For 7 crystals of space group P-4m2 that contain oxygen I ran r2SCAN calculations in VASP. The table gives the resulting effective electron mass and band gap. I relaxed all crystal structures with PBE before these calculations. The mean atomic mass follows from the formula alone.

```
crystal,mean atomic mass (u),electron mass (mₑ),band gap (eV)
Zr2TiSiO8,32.2,0.464,2.6
ZrGeO4,38.0,0.287,1.4
ZrTi3O8,30.2,0.742,2.4
LaTaO4,64.0,0.872,2.4
Lu2TaNbSi4O16,41.3,2.117,3.1
Zr2TiGeO8,35.9,0.423,1.7
Zr2HfTiO8,44.7,1.409,2.6
```

Of all entries, Lu2TaNbSi4O16 has the largest band gap (3.1 eV) and ZrGeO4 the smallest (1.4 eV). A larger band gap tends to go with a larger effective electron mass, though not in every case. One exception: Zr2TiSiO8 has a larger band gap than LaTaO4, 2.6 eV against 2.4 eV, but its effective electron mass is smaller, 0.464 mₑ against 0.872 mₑ.